We ran HSE06+D3(BJ) calculations in VASP on 10 films with (11-20) faces, and the table shows the resulting minimum direct gap and electron affinity. The crystal structures used here had been relaxed beforehand with PBE.

| crystal | crystal structure | film | minimum direct gap (eV) | electron affinity (eV) |
|---|---|---|---|---|
| AlInS3(11-20) | R3c | 12.7 Å | 2.45 | 4.581 |
| Al4AsP3(11-20) | R3m | 7.9 Å | 2.29 | 4.068 |
| In2SbAs(11-20) | R3m | 9.1 Å | 1.21 | 3.873 |
| ZnCd2S3(11-20) | P3m1 | 8.1 Å | 2.88 | 3.814 |
| Al2Ga2InAs5(11-20) | R3m | 8.2 Å | 1.95 | 3.753 |
| GaInAs2(11-20) | P3m1 | 8.4 Å | 1.75 | 3.748 |
| GaInSb2(11-20) | P3m1 | 9.1 Å | 1.54 | 3.652 |
| AlGaBiSb(11-20) | R3m | 9.0 Å | 1.29 | 3.635 |
| ZnCdTe2(11-20) | R3m | 9.0 Å | 2.29 | 3.513 |
| RbKH2(11-20) | R-3m | 6.2 Å | 3.06 | 0.871 |

AlInS3(11-20) shows the largest electron affinity in this set, 4.581 eV, and RbKH2(11-20) the smallest, 0.871 eV. In this table the electron affinity and the minimum direct gap show no clear relation to each other. ZnCd2S3(11-20) and Al2Ga2InAs5(11-20) have nearly the same electron affinity, 3.814 eV and 3.753 eV, yet their minimum direct gap differs clearly, at 2.88 eV and 1.95 eV.